Band gaps computed for crystals that contain boron

Below are the band gaps of 10 crystals that contain boron. The calculations used r2SCAN as implemented in the unnamed plane-wave code. The mean atomic mass was obtained from the formula and is not an output of the runs.

```json
[
  {"crystal": "BaB (rock salt)", "mean atomic mass (u)": 74.1, "band gap (eV)": 0.00},
  {"crystal": "YbB2 (P6/mmm)", "mean atomic mass (u)": 64.9, "band gap (eV)": 0.00},
  {"crystal": "Pb2B (P6_3/mmc)", "mean atomic mass (u)": 141.7, "band gap (eV)": 0.00},
  {"crystal": "B2P (P6_3/mmc)", "mean atomic mass (u)": 17.5, "band gap (eV)": 0.00},
  {"crystal": "Cr3B4 (Immm)", "mean atomic mass (u)": 28.5, "band gap (eV)": 0.00},
  {"crystal": "BBi (zinc blende)", "mean atomic mass (u)": 109.9, "band gap (eV)": 0.39},
  {"crystal": "CaB2C2 (I4/mcm)", "mean atomic mass (u)": 17.1, "band gap (eV)": 0.68},
  {"crystal": "MgB4 (Pnma)", "mean atomic mass (u)": 13.5, "band gap (eV)": 1.20},
  {"crystal": "BN (Cmm2)", "mean atomic mass (u)": 12.4, "band gap (eV)": 4.88},
  {"crystal": "B5H9 (I4mm)", "mean atomic mass (u)": 4.5, "band gap (eV)": 6.13}
]
```

Crystals with a larger band gap mostly have a lower mean atomic mass. BBi and B2P go against this tendency. BBi has the larger band gap (0.39 eV against 0.00 eV), yet its mean atomic mass is higher: 109.9 u against 17.5 u.